Below are the minimum optical phonon frequency, Young's modulus and density of 9 crystals that contain scandium. All values were calculated at the PET-OMat-S level with UPET.

| crystal | structure | min. optical phonon at Γ (cm⁻¹) | Young's modulus (GPa) | density (g/cm³) |
|---|---|---|---|---|
| Y3Sc4N7 | Cm | 91 | 309.59 | 5.0 |
| Sc6Al2CN | Fm-3m | 109 | 199.01 | 3.3 |
| ScBiN2 | C2/m | 44 | 212.61 | 8.2 |
| Sc2CS | P3m1 | 102 | 64.37 | 2.8 |
| Y3Sc4N7 | C2/m | 133 | 309.46 | 5.0 |
| ScAl2GaN4 | P-42m | 201 | 203.61 | 3.9 |
| Sc7AlN8 | R-3m | 82 | 346.83 | 4.2 |
| BaScSiH | P-6m2 | 97 | 64.94 | 3.9 |
| Y2Sc3InP6 | Cm | 58 | 121.68 | 4.1 |

The density ranges from 2.8 g/cm³ for Sc2CS to 8.2 g/cm³ for ScBiN2. The density and the Young's modulus broadly rise together. Crystals with a higher density mostly also have a higher Young's modulus.

This does not hold for ScBiN2 and Sc7AlN8. Although the density of ScBiN2 is higher (8.2 g/cm³ compared with 4.2 g/cm³), its Young's modulus is lower (212.61 GPa compared with 346.83 GPa). Of the crystals listed, 6 contain nitrogen. Their mean density is 4.9 g/cm³, while the others have a mean of 3.6 g/cm³.